For 11 crystals that contain germanium, the formation energy, mean nearest-neighbour distance and density given in the table were obtained from PBEsol calculations performed with GPAW 26.7.0. The mean atomic mass is not a calculated result but follows directly from the chemical formula.

```
crystal      structure  mean atomic mass (u)  formation energy (eV/atom)  mean nearest-neighbour distance (Å)  density (g/cm³)
Ge2Pb3C          I-4m2                   130                        0.78                                2.542              8.1
Ge3C2S2             P3                    44                        0.46                                1.988              3.9
TaSi4Ge4C           Cm                    60                        0.33                                2.202              5.2
Ge11C               Cm                    68                        0.20                                2.303              5.4
Ru4Ge3C             R3                    79                        0.01                                2.181              9.9
Ru4Ge3Pb            R3                   104                       -0.05                                2.500             11.3
Ge2Sb2Te4Se         Cm                   109                       -0.08                                2.795              6.2
NiPtGe        P6_3/mmc                   109                       -0.31                                2.483             13.7
LaPd2Ge3        P6/mmm                    95                       -0.64                                2.734              8.5
Sc2GeTe2Se2       Imm2                    82                       -0.99                                2.695              5.4
Ge2SnO6           C2/c                    40                       -1.64                                1.793              4.9
```

A higher mean atomic mass is mostly found in crystals whose mean nearest-neighbour distance is also larger. For Sc2GeTe2Se2 and NiPtGe the tendency does not hold. With 2.695 Å, the mean nearest-neighbour distance of Sc2GeTe2Se2 is larger than the 2.483 Å of NiPtGe, yet its mean atomic mass, 82 u, is lower than 109 u. A further exception concerns LaPd2Ge3 and Ge2Pb3C: although LaPd2Ge3 has the larger mean nearest-neighbour distance (2.734 Å against 2.542 Å), its mean atomic mass of 95 u is lower than the 130 u found for Ge2Pb3C.